For 9 titanium-doped crystals, the maximum atomic spin moment, change in volume per atom, distance to the site's neighbours and substitution energy given below were calculated with PBEsol using the unnamed plane-wave code.

```
crystal,crystal structure,defect,max. spin moment of an atom (μB),change in volume (%),mean distance to neighbours (Å),substitution energy (eV)
SrMoO4,I4_1/a,"Ti-doped, cell of 24 atoms",0.4,-0.1,1.82,2.5
Ba2LaTaO6,R-3,"Ti-doped, cell of 40 atoms",0.1,-1.0,1.97,2.4
MgSe,zinc blende,"Ti-doped, cell of 54 atoms",1.4,0.1,2.55,1.9
MgTe,wurtzite,"Ti-doped, cell of 48 atoms",1.6,-0.1,2.76,1.9
Ba3V2O8,R-3m,"Ti-doped, cell of 26 atoms",0.3,1.3,1.80,1.8
Al6GaP7,Cm,"Ti-doped, cell of 42 atoms",0.6,0.4,2.41,1.0
KInTe2,I4/mcm,"Ti-doped, cell of 32 atoms",0.7,-0.4,2.68,0.0
MnPd2,Pnma,"Ti-doped, cell of 24 atoms",3.8,0.5,2.72,-1.5
Cr2FeS4,spinel,"Ti-doped, cell of 28 atoms",2.6,0.0,2.42,-1.7
```

On the whole, the distance to the site's neighbours increases with the maximum atomic spin moment, though the trend admits exceptions. One departure from the trend concerns Ti-doped Cr2FeS4 and Ti-doped KInTe2. The maximum atomic spin moment is 2.6 μB for Ti-doped Cr2FeS4 and 0.7 μB for Ti-doped KInTe2, while the distance to the site's neighbours is 2.42 Å and 2.68 Å respectively, so the distance to the site's neighbours of Ti-doped Cr2FeS4 is smaller. Averaged over the 3 crystals that contain oxygen, the maximum atomic spin moment is 0.3 μB, compared with 1.8 μB for the remaining entries. Of all entries, the largest maximum atomic spin moment belongs to Ti-doped MnPd2 (3.8 μB) and the smallest maximum atomic spin moment to Ti-doped Ba2LaTaO6 (0.1 μB).